Listed here are 13 crystals that contain nitrogen together with their formation energy and elastic constant C12, each value having been calculated at the rev-vdW-DF2 level in CP2K.

```
crystal            formation energy (eV/atom)  C12 (GPa)
TiNbN2 (P4/mmm)                       -1.5823      255.4
ZrNbCN (P4/mmm)                       -1.1578      217.8
InN (rock salt)                        0.1534      109.6
Sn3N4 (I-43d)                          0.3140       80.2
GaInN2 (R-3m)                          0.0689      224.9
YAl2InN4 (P-42m)                      -1.0529      122.9
TiMoN2 (P4/mmm)                       -1.1442      332.7
ScInN2 (R-3m)                         -0.9912      106.2
ScNbN2Cl2 (P-6m2)                     -1.1464      100.7
Au3N (ReO3 type)                       0.8862       69.5
InBSbN (P3m1)                          0.1417       60.0
InN (wurtzite)                        -0.0227       96.9
Si3N4 (I-43d)                         -1.1344      188.0
```

The elastic constant C12 is highest for TiMoN2, with 332.7 GPa, and lowest for InBSbN, with 60.0 GPa. As a rule, those crystals whose elastic constant C12 is higher have a formation energy that is lower. Not every pair follows the trend. GaInN2, whose elastic constant C12 is higher than that of ScNbN2Cl2 (224.9 GPa versus 100.7 GPa), has a formation energy of 0.0689 eV/atom, which is higher than the -1.1464 eV/atom found for ScNbN2Cl2.